For 13 crystals that contain yttrium, the density of states near the Fermi level and mean nearest-neighbour distance were calculated with rev-vdW-DF2 in VASP. The values are collected in the following table.

| crystal | DOS within 0.2 eV of the Fermi level (states/eV per atom) | mean nearest-neighbour distance (Å) |
|---|---|---|
| YIn (CsCl type) | 0.53 | 3.23 |
| YZn (CsCl type) | 1.15 | 3.07 |
| YGa3 (Cu3Au type) | 0.40 | 3.01 |
| YCl (CsCl type) | 0.44 | 2.98 |
| Y2AlAuTe5 (P3m1) | 0.24 | 2.93 |
| YGaGe2Te5 (R3m) | 0.36 | 2.89 |
| YZn2 (cubic Laves) | 0.73 | 2.87 |
| YCl (R-3m) | 1.66 | 2.76 |
| YTaSe4 (P-6m2) | 1.07 | 2.73 |
| Y2AlAuSe5 (P3m1) | 0.14 | 2.71 |
| YCl (zinc blende) | 1.21 | 2.67 |
| YAl2BN4 (P3m1) | 0.15 | 2.04 |
| YAlB2N4 (P-6m2) | 0.25 | 1.84 |

The values in the table reveal no clear connection between mean nearest-neighbour distance and density of states near the Fermi level.